Table of longitudinal speed of sound, elastic constant C11, basal-plane lattice thermal conductivity at 300 K and elastic constant C44 for crystals of space group I-4m2 that contain phosphorus

This table collects calculated longitudinal speed of sound, elastic constant C11, basal-plane lattice thermal conductivity at 300 K and elastic constant C44 for 9 crystals of space group I-4m2 that contain phosphorus. The method throughout is PET-OMAD-S, and the program is UPET.

```
crystal,longitudinal speed of sound (km/s),C11 (GPa),basal-plane lattice thermal conductivity at 300 K (W/(m K)),C44 (GPa)
B3PN2,13.077,517,228.74,282.54
AlB2AsP2,7.957,223,129.43,87.09
AlGa2P3,6.245,148,46.12,57.06
AlGa4P5,6.032,147,48.52,57.50
AlGa2AsP2,5.736,140,27.89,55.78
Al2GaAs2P,5.635,130,29.67,50.03
Al2InAsP2,5.624,127,27.14,44.87
Ga2InP3,5.243,129,47.28,47.59
AlGa2SbP2,5.200,121,20.92,46.26
```

Among these crystals the longitudinal speed of sound is highest for B3PN2 and lowest for AlGa2SbP2, with values of 13.077 km/s and 5.200 km/s. Broadly, the longitudinal speed of sound follows the elastic constant C11: a higher elastic constant C11 mostly goes with a higher longitudinal speed of sound. Ga2InP3 and Al2InAsP2 show an exception. The elastic constant C11 is higher for Ga2InP3 (129 GPa, against 127 GPa for Al2InAsP2), yet the longitudinal speed of sound of Ga2InP3 is lower: 5.243 km/s against 5.624 km/s. For the 6 crystals that contain gallium, the mean longitudinal speed of sound comes to 5.682 km/s. The remaining crystals give a mean of 8.886 km/s.